CP2K was used with PBE+D3(BJ) to calculate density and mean nearest-neighbour distance. The calculations cover 13 crystals of two elements. The table below gives the results. The column for mean atomic mass does not come from the calculations. It is derived from the formula of each crystal.

```
crystal  structure  density (g/cm³)  mean nearest-neighbour distance (Å)  mean atomic mass (u)
Sb2O3        P-3m1             6.68                                 2.31                    58
Na3Sb        Fm-3m             3.14                                 3.20                    48
CuCl     CsCl type             5.27                                 2.73                    49
CuSn2       I4/mmm             7.73                                 2.88                   100
GeTe2       P3_221             5.85                                 2.67                   109
Bi2S3         R-3m             6.74                                 2.79                   103
MgSe     rock salt             4.17                                 2.74                    52
Ga2O3         Ia-3             6.03                                 1.96                    37
CaTl     CsCl type             7.21                                 3.32                   122
CdO       P4_2/mnm             6.08                                 2.19                    64
KCl      CsCl type             2.33                                 3.25                    37
MgS      rock salt             2.67                                 2.60                    28
CaMg          R-3m             1.64                                 3.48                    32
```

Knowing the density of a crystal in this table says little about its mean nearest-neighbour distance. The largest mean nearest-neighbour distance in the table is that of CaMg, 3.48 Å. The smallest is that of Ga2O3, 1.96 Å.